Computed surface energy and mean nearest-neighbour distance across films with (010) faces

The following table gives surface energy and mean nearest-neighbour distance for each of 9 films with (010) faces, as calculated at the r2SCAN level in the unnamed plane-wave code.

| crystal | crystal structure | film | surface energy (J/m²) | mean nearest-neighbour distance (Å) |
|---|---|---|---|---|
| WMo(010) | Cmmm | 9.0 Å | 3.28 | 2.667 |
| Ba3P4(010) | Fdd2 | 13.8 Å | 0.52 | 2.649 |
| TiW7(010) | Cmmm | 4.5 Å | 3.26 | 2.598 |
| GaInAsP(010) | Cm | 8.2 Å | 0.55 | 2.418 |
| PbO2(010) | Pbcn | 14.8 Å | 1.06 | 2.121 |
| MgZnO2(010) | C2/m | 4.5 Å | 2.21 | 2.028 |
| Sc3AlN4(010) | C2/m | 4.7 Å | 3.10 | 2.010 |
| TiNb3O8(010) | Cmmm | 10.4 Å | 0.84 | 1.945 |
| Li2O(010) | Pnma | 9.3 Å | 0.93 | 1.880 |

At the upper end of the mean nearest-neighbour distance column stands WMo(010) with 2.667 Å. At the lower end stands Li2O(010) with 1.880 Å. No clear connection between the surface energy and the mean nearest-neighbour distance can be seen in these data.